We calculate the ionisation energy, electron affinity and band gap of 8 films with (110) faces that contain tellurium with HSE06, using VASP, and collect the results below. We relax all structures with PBE before these calculations.

| crystal | crystal structure | film | ionisation energy (eV) | electron affinity (eV) | band gap (eV) |
|---|---|---|---|---|---|
| HfSiTe4(110) | Cmc2_1 | 11.4 Å | 5.1 | 4.1 | 0.92 |
| Sn4PbTe5(110) | I4/mmm | 9.7 Å | 4.5 | 3.7 | 0.78 |
| LiInTe2(110) | I-42d | 9.2 Å | 6.1 | 3.7 | 2.43 |
| GaCuTe2(110) | I-42d | 8.6 Å | 5.3 | 3.7 | 1.67 |
| HgTe(110) | zinc blende | 4.7 Å | 5.5 | 3.6 | 1.92 |
| ZnTe(110) | zinc blende | 6.5 Å | 5.8 | 3.3 | 2.46 |
| MgTe(110) | zinc blende | 6.9 Å | 6.2 | 3.2 | 3.07 |
| BaTe(110) | rock salt | 10.0 Å | 4.5 | 2.2 | 2.33 |

Crystals with a higher ionisation energy mostly have a larger band gap as well. GaCuTe2(110) and BaTe(110) go the other way. GaCuTe2(110) has the higher ionisation energy, 5.3 eV against 4.5 eV, and still its band gap is smaller, 1.67 eV against 2.33 eV.